This table contains mean nearest-neighbour distance, Fermi velocity, density of states near the Fermi level and density of 7 crystals of space group R-3m, computed at the r2SCAN level with the unnamed plane-wave code.

```
crystal	mean nearest-neighbour distance (Å)	mean Fermi velocity (×10⁵ m/s)	DOS within 0.2 eV of the Fermi level (states/eV per atom)	density (g/cm³)
Pd	2.75	2.4	2.183	11.815
Nb2AlN	2.37	2.8	0.633	6.660
NiAuO2	1.98	3.1	0.450	10.487
LiTiO2	2.06	3.6	0.424	4.018
SrSi2	2.72	4.2	0.169	3.195
Cd2AsCl	2.81	5.2	0.165	5.865
RhIr	2.70	6.3	1.103	17.562
```

Where the density is higher, the density of states near the Fermi level is usually higher too. Not all crystals follow this pattern. For NiAuO2, the density is 10.487 g/cm³ and thus higher than the 6.660 g/cm³ of Nb2AlN, while the density of states near the Fermi level of NiAuO2 (0.450 states/eV per atom) is lower than that of Nb2AlN (0.633 states/eV per atom). At the top of the range in density stands RhIr with 17.562 g/cm³. At the bottom stands SrSi2 with 3.195 g/cm³.